Here we gather the calculated density of states near the Fermi level and change in volume per atom of 13 point defects in crystals that contain phosphorus. Every value was obtained with PBE using CP2K.

| crystal | crystal structure | defect | DOS within 0.4 eV of the Fermi level (states/eV per atom) | change in volume (%) |
|---|---|---|---|---|
| In3AsPN | P3m1 | S-doped, cell of 24 atoms | 0.103 | 4.646 |
| AlInSbP | R3m | 14.3% Ge | 0.138 | -2.098 |
| BaAl2P2 | P6_3/mmc | 6.25% Ge | 0.140 | 0.830 |
| In2SbP | R3m | 14.3% Si | 0.148 | 0.040 |
| Ta2AsP | Imm2 | 20% Si, −1% biaxial strain in the (001) plane | 0.263 | 0.233 |
| TaNb3As2P2 | Pmm2 | 12.5% Si | 0.304 | -0.241 |
| TaW2MoP4 | Pmm2 | 25% Nb | 0.422 | 1.172 |
| BaPtP | P2_13 | 25% Te | 0.440 | 7.710 |
| NbP | WC type | 25% Cr, +1.5% biaxial strain in the (0001) plane | 0.448 | -3.483 |
| LiFeP | P4/nmm | 12.5% Cd | 0.456 | 1.841 |
| Li2Fe2AsP | P4mm | 25% Mg | 0.508 | 1.096 |
| LaRu2P2 | I4/mmm | 10% Ag | 0.518 | 1.735 |
| Ti2PBr | P-6m2 | 11.1% Se, +2% biaxial strain in the (0001) plane | 0.910 | -1.134 |

The density of states near the Fermi level ranges from 0.103 states/eV per atom for S-doped In3AsPN up to 0.910 states/eV per atom for Ti2PBr with 11.1% Se, so these two crystals mark the lowest and the highest density of states near the Fermi level in the table. Knowing the density of states near the Fermi level of a crystal in this table tells us little about its change in volume per atom, since the two are not related in any evident way. NbP with 25% Cr and LiFeP with 12.5% Cd have nearly the same density of states near the Fermi level, 0.448 states/eV per atom and 0.456 states/eV per atom, yet their change in volume per atom differs clearly, at -3.483 % and 1.841 % respectively. If we separate out the 3 crystals that contain indium, their mean density of states near the Fermi level is 0.130 states/eV per atom, while the others average 0.441 states/eV per atom.